Density of states near the Fermi level and work function of films that contain silicon

Calculated quantities: density of states near the Fermi level and work function. Set: 11 films that contain silicon. Method: WC. Program: Quantum ESPRESSO. Structures used in these calculations had been relaxed with PBE.

```json
[
  {"crystal": "NiPdSiGe(010)", "crystal structure": "–", "film": "12 Å, Ge at the surface", "DOS within 0.2 eV of the Fermi level (states/eV per atom)": 0.54, "work function (eV)": 4.8},
  {"crystal": "LaNiSi2(001)", "crystal structure": "Cmcm", "film": "8.2 Å", "DOS within 0.2 eV of the Fermi level (states/eV per atom)": 0.62, "work function (eV)": 3.8},
  {"crystal": "Ni3Si2Ge(001)", "crystal structure": "–", "film": "8 Å, Ge at the surface", "DOS within 0.2 eV of the Fermi level (states/eV per atom)": 0.40, "work function (eV)": 4.6},
  {"crystal": "TiSi(010)", "crystal structure": "Cmmm", "film": "8.4 Å", "DOS within 0.2 eV of the Fermi level (states/eV per atom)": 0.90, "work function (eV)": 3.6},
  {"crystal": "Ni2Pd2PtSi2Ge(010)", "crystal structure": "–", "film": "12 Å, Pt at the surface", "DOS within 0.2 eV of the Fermi level (states/eV per atom)": 0.50, "work function (eV)": 5.0},
  {"crystal": "W2MoSi6(010)", "crystal structure": "Immm", "film": "7.9 Å", "DOS within 0.2 eV of the Fermi level (states/eV per atom)": 0.55, "work function (eV)": 4.5},
  {"crystal": "WSi3C4(11-20)", "crystal structure": "P3m1", "film": "7.8 Å", "DOS within 0.2 eV of the Fermi level (states/eV per atom)": 0.27, "work function (eV)": 4.8},
  {"crystal": "NiSi(001)", "crystal structure": "P2_13", "film": "9.0 Å", "DOS within 0.2 eV of the Fermi level (states/eV per atom)": 0.34, "work function (eV)": 4.8},
  {"crystal": "HfTiSi2(010)", "crystal structure": "Pmc2_1", "film": "15.4 Å", "DOS within 0.2 eV of the Fermi level (states/eV per atom)": 0.62, "work function (eV)": 4.0},
  {"crystal": "Ta2Si(101)", "crystal structure": "I4/mcm", "film": "9.8 Å", "DOS within 0.2 eV of the Fermi level (states/eV per atom)": 0.84, "work function (eV)": 4.1},
  {"crystal": "HfCoNiSi2(100)", "crystal structure": "I-4m2", "film": "7.5 Å", "DOS within 0.2 eV of the Fermi level (states/eV per atom)": 0.77, "work function (eV)": 4.5}
]
```

- In general, where the density of states near the Fermi level is higher, the work function is smaller.
- Compare NiPdSiGe(010) (density of states near the Fermi level 0.54 states/eV per atom, work function 4.8 eV) with Ni3Si2Ge(001) (density of states near the Fermi level 0.40 states/eV per atom, work function 4.6 eV). Here the crystal with the higher density of states near the Fermi level has the larger work function.
- Averaged over the 3 crystals that contain germanium, the work function is 4.8 eV. Averaged over the rest, it is 4.3 eV.
- The largest value of work function is found for Ni2Pd2PtSi2Ge(010), the smallest for TiSi(010). The two values are 5.0 eV and 3.6 eV.